## Computed values of volume per atom and maximum zone-centre phonon frequency without LO shift for crystals that contain silicon

Below are 10 crystals that contain silicon with their volume per atom and maximum zone-centre phonon frequency without LO shift. All values are calculated, with MACE-MPA-0 in MACE 0.3.16.

| crystal | volume per atom (Å³) | max. phonon at Γ, no LO shift (cm⁻¹) |
|---|---|---|
| CoNiPd2Si2Sn2 (Pm) | 16.047 | 320.86 |
| Fe3Ir6Si2Ge (P-3m1) | 13.823 | 318.49 |
| CoPt2RuSi8 (P4mm) | 15.220 | 349.04 |
| NbSi3Ge2C2 (P3m1) | 14.477 | 768.14 |
| TiSiO4 (C2) | 18.422 | 1098.67 |
| Hf2CoPt3Si4 (C222) | 15.128 | 501.24 |
| VCo3Ni2SiGe2 (Pm) | 11.928 | 383.84 |
| TiCrSiN (R3m) | 11.412 | 347.26 |
| Si7SnC8 (P3m1) | 11.239 | 856.87 |
| Al4SiO8 (C2/m) | 9.802 | 896.68 |

I see no clear relation between the maximum zone-centre phonon frequency without LO shift and the volume per atom in this table. In this table the largest volume per atom belongs to TiSiO4, with 18.422 Å³, and the smallest volume per atom to Al4SiO8, with 9.802 Å³.